# Calculated lattice parameter a and formation energy of crystals of space group P3m1 that contain selenium

The lattice parameter a and formation energy of 12 crystals of space group P3m1 that contain selenium were computed at the PBE+D3(BJ) level with VASP 6.6.1. The table below gives the results.

| crystal | a (Å) | formation energy (eV/atom) |
|---|---|---|
| Mo8TeSe3 | 3.102 | 0.223 |
| W3SnSeS7 | 3.272 | −0.640 |
| VW2MoSe8 | 3.283 | −0.620 |
| NbW2MoSe8 | 3.314 | −0.651 |
| TaW2SnSe3S5 | 3.314 | −0.623 |
| Re2TeSe3 | 3.326 | −0.010 |
| ZrWTeSe3 | 3.434 | −0.676 |
| HfTa2MoSe8 | 3.439 | −0.828 |
| ZrTeSe | 3.801 | −1.112 |
| Ga3InSe4 | 3.830 | −0.520 |
| TiSn2Te3Se3 | 3.835 | −0.412 |
| Sn4Te3Se5 | 3.911 | −0.151 |

Across the table, the lattice parameter a ranged from 3.102 Å for Mo8TeSe3 to 3.911 Å for Sn4Te3Se5. Across the entries, the formation energy and the lattice parameter a varied without a clear pattern between them. Averaged over the 4 crystals that contain molybdenum, the lattice parameter a was 3.284 Å, against 3.590 Å for the rest.